### Computed volume per atom and density for a set of crystals of three elements

For 7 crystals of three elements, the volume per atom and density were calculated with PBEsol using VASP. The results are given in the table below.

| crystal | structure | volume per atom (Å³) | density (g/cm³) |
|---|---|---|---|
| Zr4Sb4C | I4/mmm | 29.9 | 5.327 |
| YTaSe4 | P-4m2 | 23.6 | 6.859 |
| ZrTeO | P-4m2 | 23.1 | 5.637 |
| KClO4 | P4_2/nmc | 16.0 | 2.395 |
| TaWN2 | P3m1 | 12.3 | 13.306 |
| Sc6GaN7 | Immm | 11.0 | 4.730 |
| NbFeO4 | P2/c | 10.8 | 5.451 |

No clear relation between the volume per atom and the density was found in this table. The density was obtained as the mean atomic mass divided by the volume per atom. With the mass in u and the volume in Å³, the quotient was multiplied by 1.6605 to give g/cm³.